Below are 18 crystals that contain aluminium, each with its effective electron mass, volume per atom and static permittivity as calculated with r2SCAN in the unnamed code.

```
crystal       structure  electron mass (mₑ)  volume per atom (Å³)  static relative permittivity
Zn2AlAgSe4        I-42m               0.142                23.663                          9.19
AlGa2AsN2        C222_1               0.149                14.277                         12.66
Mg2AlAuTe4        I-42m               0.151                31.831                          9.77
Al2GaIn2P5          R3m               0.158                22.485                         11.07
AlAgTeSe     I2_12_12_1               0.162                27.597                          9.18
ZnAlAsS             R3m               0.198                21.272                          9.77
Zn2AlAgS3O           Cm               0.227                18.019                          8.98
AlAgSiTeSe3          P1               0.238                26.432                          9.01
AlCdNO           Pmc2_1               0.239                12.747                          9.75
Na2Al2SeS3           C2               0.288                23.367                          7.29
Ca2AlAgS4         I-42m               0.297                25.956                          7.13
Sc2AlN3           P-3m1               0.336                10.336                         34.58
AlGa2AsP2          P3m1               0.371                21.157                         11.21
ScAl2InO6            Cm               0.381                10.629                         22.18
AlN           rock salt               0.393                 8.239                         17.86
ScAlSb2O6           R3m               0.518                13.026                         12.99
LaAlO3             R-3c               0.726                10.905                         26.88
AlI3O9             P6_3               0.829                14.214                          7.70
```

Crystals with a higher static permittivity mostly have a smaller volume per atom. Compare Mg2AlAuTe4 and AlI3O9. The static permittivity of Mg2AlAuTe4 is higher, 9.77 against 7.70, but its volume per atom is larger: 31.831 Å³ against 14.214 Å³. The static permittivity ranges from 7.13 for Ca2AlAgS4 up to 34.58 for Sc2AlN3. The 3 crystals that contain scandium have a mean static permittivity of 23.25. The others average 11.16. Mg2AlAuTe4 (static permittivity 9.77) and AlCdNO (static permittivity 9.75) are nearly level in static permittivity. In volume per atom they differ clearly, 31.831 Å³ against 12.747 Å³.